# A look at transverse speed of sound, shear modulus and Poisson's ratio in crystals of three elements

For 6 crystals of three elements, we calculated the transverse speed of sound, shear modulus and Poisson's ratio. The calculations used PBE0 and were carried out in the unnamed plane-wave code. The mean atomic mass comes from the formula alone, not from the calculations.

\begin{tabular}{lrrrrr}
\hline
crystal & structure & mean atomic mass (u) & transverse speed of sound (km/s) & shear modulus (GPa) & Poisson's ratio \\
\hline
InSbF6 & R-3 & 43.82 & 1.0 & 3.8 & 0.329 \\
CaPbO3 & R-3 & 59.05 & 2.7 & 50.6 & 0.316 \\
HfTiO4 & I4\_1md & 48.39 & 3.9 & 109.0 & 0.295 \\
Hf3TiO8 & Immm & 59.28 & 3.7 & 111.0 & 0.291 \\
TiNiGe & half-Heusler & 59.73 & 3.8 & 96.3 & 0.257 \\
ZrNiGe & half-Heusler & 74.18 & 3.5 & 92.2 & 0.250 \\
\hline
\end{tabular}

The transverse speed of sound spans a range from 1.0 km/s for InSbF6 to 3.9 km/s for HfTiO4. There is a clear tendency here. The shear modulus is usually higher when the transverse speed of sound is higher. HfTiO4 and Hf3TiO8 break the pattern. The transverse speed of sound of HfTiO4, 3.9 km/s, is higher than the 3.7 km/s of Hf3TiO8. Even so, its shear modulus is lower: 109.0 GPa against 111.0 GPa. Split the table in two. The 3 crystals that contain titanium average 3.8 km/s in transverse speed of sound, and the remaining ones average 2.4 km/s.